## Point defects in crystals that contain silicon: computed defect formation energy, outward shift of the neighbours and maximum shift of a host atom

The table lists 14 point defects in crystals that contain silicon. For each, it gives the defect formation energy, outward shift of the neighbours and maximum shift of a host atom. The values were calculated with PBEsol in GPAW.

| crystal | crystal structure | defect | defect formation energy (eV) | mean outward shift of neighbours (Å) | max. shift of a host atom (Å) |
|---|---|---|---|---|---|
| Si2GeC | P3m1 | C vacancy (site 1 of 3), cell of 35 atoms | 0.70 | -0.225 | 1.37 |
| Si5Ge3 | Cmm2 | Ge vacancy (next to 1 Ge and 3 Si), cell of 31 atoms | 3.12 | -0.359 | 0.54 |
| CaSi2 | R-3m | Si vacancy (site 1 of 2), cell of 23 atoms | 0.78 | -0.434 | 0.47 |
| Si3Ge5 | R3m | Si vacancy (site 2 of 3), cell of 31 atoms | 2.24 | -0.166 | 0.39 |
| SiGe | P6_3mc | Ge vacancy (site 2 of 2), cell of 31 atoms | 2.39 | -0.290 | 0.37 |
| SiGe7 | R3m | Ge vacancy (site 1 of 3), +1.6% biaxial strain in the (111) plane, cell of 31 atoms | 2.80 | -0.197 | 0.37 |
| GeSiC2 | R3m | Ge-on-C antisite (next to 1 Ge and 3 Si), cell of 28 atoms | 3.01 | 0.276 | 0.28 |
| TiSiC2 | P6_3mc | C vacancy (next to 3 Si and 1 Ti), cell of 31 atoms | 1.86 | 0.019 | 0.21 |
| MoSiC2 | P-4m2 | Mo vacancy, cell of 31 atoms | 2.24 | 0.150 | 0.16 |
| Si4Ge5Sn | Imm2 | Sn-on-Ge antisite (site 1 of 5), cell of 30 atoms | 0.30 | 0.124 | 0.12 |
| Si3N4 | P31c | N vacancy (site 2 of 4), cell of 27 atoms | 3.51 | -0.080 | 0.09 |
| SiGeO4 | Cmmm | Ge-on-Si antisite, −1.5% biaxial strain in the (001) plane, cell of 24 atoms | 3.12 | 0.066 | 0.08 |
| Si5GeC6 | P3m1 | Ge-on-Si antisite (site 4 of 5), cell of 48 atoms | 1.27 | 0.063 | 0.07 |
| WMoSi2Ge2 | P4mm | Ge-on-Si antisite (next to 5 Ge, 4 Mo and 1 W), cell of 24 atoms | 0.50 | 0.019 | 0.02 |

Of all the crystals, the Ge-on-C antisite in GeSiC2 reached the largest outward shift of the neighbours: 0.276 Å. The Si vacancy in CaSi2 had the smallest outward shift of the neighbours: -0.434 Å. We saw a tendency in the table. Where the maximum shift of a host atom was larger, the outward shift of the neighbours was mostly smaller. The tendency failed for the Ge-on-C antisite in GeSiC2 and the Ge-on-Si antisite in WMoSi2Ge2. The Ge-on-C antisite in GeSiC2 had a larger maximum shift of a host atom (0.28 Å against 0.02 Å). But its outward shift of the neighbours of 0.276 Å was larger than the 0.019 Å of the Ge-on-Si antisite in WMoSi2Ge2. The Mo vacancy in MoSiC2 was another exception. Its maximum shift of a host atom was larger than that of the Ge-on-Si antisite in Si5GeC6 (0.16 Å against 0.07 Å). Yet its outward shift of the neighbours was larger than that of the Ge-on-Si antisite in Si5GeC6 (0.150 Å against 0.063 Å).

All defects were neutral. Atoms were exchanged with the pure elements to get the energies.